### Bulk modulus and mean nearest-neighbour distance of crystals of three elements: calculated values

Below, 10 crystals of three elements are listed together with their bulk modulus and mean nearest-neighbour distance, which were obtained from PET-OMat-S calculations in UPET 0.3.1.

| crystal | structure | bulk modulus (GPa) | mean nearest-neighbour distance (Å) |
|---|---|---|---|
| FeNi3B2 | Fmm2 | 245.68 | 2.13 |
| Al8Sn3C3 | C2/m | 70.50 | 2.16 |
| VSiC2 | Pm | 192.38 | 1.92 |
| Al2TeS | P4/mmm | 58.08 | 2.79 |
| MnFe3Co10 | P3m1 | 93.78 | 2.46 |
| Ta4MoC5 | R-3m | 318.44 | 2.22 |
| Cu2IBr | R3m | 41.27 | 2.52 |
| AlGa4P5 | R3m | 76.42 | 2.38 |
| NiPdB2 | Pmn2_1 | 200.67 | 1.97 |
| Zn5Te4Se | R3m | 44.72 | 2.62 |

Where the bulk modulus is higher, the mean nearest-neighbour distance is mostly smaller. This tendency is not followed by Ta4MoC5 and VSiC2. Although Ta4MoC5 has the higher bulk modulus (318.44 GPa, compared with 192.38 GPa for VSiC2), its mean nearest-neighbour distance of 2.22 Å is larger than the 1.92 Å of VSiC2. Al2TeS and Cu2IBr also depart from the tendency. Although a higher bulk modulus is obtained for Al2TeS (58.08 GPa, compared with 41.27 GPa for Cu2IBr), its mean nearest-neighbour distance of 2.79 Å is larger than the 2.52 Å found for Cu2IBr. A mean bulk modulus of 68.33 GPa is found for the 3 crystals that contain aluminium, compared with 162.42 GPa for the rest. The lowest bulk modulus was calculated for Cu2IBr and the highest for Ta4MoC5, with values of 41.27 GPa and 318.44 GPa respectively.